**Crystals that contain selenium: minimum direct gap and density**

Each row is one of 6 crystals that contain selenium, with its calculated minimum direct gap and density. The method was PBE+D3, and the program was VASP 6.6.1.

```
crystal            minimum direct gap (eV)  density (g/cm³)
BiSb3Te2Se4 (Pm)                     0.348             6.47
Sb2TeSe2 (R3m)                       0.353             6.10
Sb2Se3 (Pnma)                        0.800             5.75
LiSbSe2 (R-3m)                       0.600             5.23
Cd3Sn3Se5S (P3m1)                    1.008             4.86
LiAsSe2 (Cc)                         0.706             4.65
```

Crystals with a larger minimum direct gap tend to have a lower density. Sb2Se3 breaks the tendency. With 0.800 eV, its minimum direct gap is larger than the 0.600 eV of LiSbSe2. Its density of 5.75 g/cm³ is higher than the 5.23 g/cm³ of LiSbSe2. At the top for density stands BiSb3Te2Se4, with 6.47 g/cm³. At the bottom stands LiAsSe2, with 4.65 g/cm³.